Runs with PBEsol in SIESTA give the volume per atom and Young's modulus of 10 crystals that contain indium shown below. Unlike the other values, the mean atomic mass follows directly from the formula.

<table>
<tr><th>crystal</th><th>volume per atom (Å³)</th><th>mean atomic mass (u)</th><th>Young's modulus (GPa)</th></tr>
<tr><td>Sc3InN4 (P4/mmm)</td><td>11.63</td><td>38</td><td>339</td></tr>
<tr><td>Sc2GaInN4 (I4/mmm)</td><td>11.29</td><td>41</td><td>317</td></tr>
<tr><td>InP (zinc blende)</td><td>25.85</td><td>73</td><td>83</td></tr>
<tr><td>GaInSbP (Pmm2)</td><td>27.34</td><td>84</td><td>75</td></tr>
<tr><td>La3InB (Pm-3m)</td><td>29.18</td><td>108</td><td>68</td></tr>
<tr><td>InRuSn4 (I4/mcm)</td><td>23.10</td><td>115</td><td>64</td></tr>
<tr><td>GaIn2Sb2As (Imm2)</td><td>30.70</td><td>103</td><td>64</td></tr>
<tr><td>GaInSb2 (P3m1)</td><td>32.10</td><td>107</td><td>60</td></tr>
<tr><td>Mg2InSn (Cmmm)</td><td>23.11</td><td>71</td><td>47</td></tr>
<tr><td>InPb (R-3m)</td><td>28.55</td><td>161</td><td>16</td></tr>
</table>

At the top in Young's modulus stands Sc3InN4 with 339 GPa, at the bottom InPb with 16 GPa. As a rule, where the Young's modulus is higher, the mean atomic mass is lower. Compare La3InB with Mg2InSn: the Young's modulus of La3InB is higher at 68 GPa (against 47 GPa), but its mean atomic mass of 108 u is higher than the 71 u of Mg2InSn.